Crystals that contain hafnium, effective hole mass, minimum direct gap and effective electron mass

This table holds the calculated effective hole mass, minimum direct gap and effective electron mass of 7 crystals that contain hafnium. The calculations were done in Quantum ESPRESSO 7.5 at the LDA level. Before these calculations, all structures were relaxed with PBE+D3(BJ). Keep in mind that the mean atomic mass comes from the chemical formula, not from the calculations.

| crystal | structure | hole mass (mₑ) | minimum direct gap (eV) | mean atomic mass (u) | electron mass (mₑ) |
|---|---|---|---|---|---|
| HfTi3N4Cl4 | Cmm2 | 0.3 | 0.74 | 43 | 0.397 |
| HfPtS4 | P2/m | 0.6 | 0.80 | 84 | 0.425 |
| ZrHfS4 | P-3m1 | 0.6 | 1.34 | 66 | 0.546 |
| HfSnS4 | P-3m1 | 0.7 | 1.46 | 71 | 0.424 |
| HfIN | R-3m | 0.5 | 2.12 | 106 | 1.033 |
| HfBrN | R-3m | 1.0 | 2.35 | 91 | 0.973 |
| HfNCl | R-3m | 1.0 | 2.46 | 76 | 0.972 |

In most cases, the crystal with the larger minimum direct gap also has the larger effective hole mass. HfIN and HfPtS4 go against this tendency. With a minimum direct gap of 2.12 eV, HfIN is above HfPtS4 (0.80 eV), while the effective hole mass of HfIN, 0.5 mₑ, is smaller than that of HfPtS4, 0.6 mₑ.